# Surface energy and work function of films with (010) faces that contain gold

Listed here are 9 films with (010) faces that contain gold, each with its surface energy and work function as calculated in GPAW at the PBEsol level.

```
crystal	crystal structure	film	surface energy (J/m²)	work function (eV)
In8CuAu(010)	C222	17.9 Å	0.5	4.0
AgAu2(010)	Immm	8.2 Å	1.2	4.9
CuAuSn2(010)	Imm2	15.8 Å	1.2	4.5
InCoAuBi(010)	Pmn2_1	21.3 Å	1.0	4.2
AgAu(010)	Pmmn	6.1 Å	1.1	4.7
AuPdSn8(010)	C222	17.4 Å	0.5	4.1
AgAuPt2(010)	C2/m	5.6 Å	1.8	5.1
CdAuSn8(010)	C222	11.8 Å	0.5	4.1
LiAuAsCl(010)	Pmmn	7.1 Å	0.5	4.8
```

Sorting the table by surface energy shows the work function mostly rising with it, so crystals with a higher surface energy usually have a larger work function. InCoAuBi(010) and LiAuAsCl(010) break the pattern: InCoAuBi(010) has the higher surface energy of the two (1.0 J/m² versus 0.5 J/m²), and still its work function (4.2 eV) is smaller than that of LiAuAsCl(010) (4.8 eV). The 3 crystals that contain silver have a mean work function of 4.9 eV, while the others average 4.3 eV. Of all the crystals in the table, AgAuPt2(010) has the largest work function at 5.1 eV, while In8CuAu(010) has the smallest at 4.0 eV.